### Computed mean nearest-neighbour distance, lattice parameter c, formation energy and lattice parameter b of crystals of space group Ama2 that contain arsenic

Here are the calculated mean nearest-neighbour distance, lattice parameter c, formation energy and lattice parameter b for 7 crystals of space group Ama2 that contain arsenic, obtained with r2SCAN in VASP.

| crystal | mean nearest-neighbour distance (Å) | c (Å) | formation energy (eV/atom) | b (Å) |
|---|---|---|---|---|
| CuAg2AsS4 | 2.2956 | 9.55 | −0.098 | 7.87 |
| Zn2SnPbAs4 | 2.5133 | 11.88 | −0.179 | 8.37 |
| ZnGeAs2 | 2.4227 | 11.27 | −0.194 | 8.01 |
| Zn2SiSnAs4 | 2.4098 | 11.46 | −0.210 | 8.10 |
| Zn2SiGeAs4 | 2.3773 | 11.14 | −0.215 | 7.97 |
| MgZnSn2As4 | 2.5094 | 11.97 | −0.304 | 8.42 |
| MgGa2SiAs4 | 2.4012 | 11.54 | −0.385 | 8.03 |

There is a tendency for the lattice parameter b to be larger in crystals whose lattice parameter c is larger. An exception is MgGa2SiAs4: its lattice parameter c is larger than that of Zn2SiSnAs4 (11.54 Å against 11.46 Å), yet its lattice parameter b is smaller (8.03 Å against 8.10 Å). The mean lattice parameter b is 8.30 Å for the 3 crystals that contain tin and 7.97 Å for the remainder. The lattice parameter b ranges from 7.87 Å for CuAg2AsS4 to 8.42 Å for MgZnSn2As4.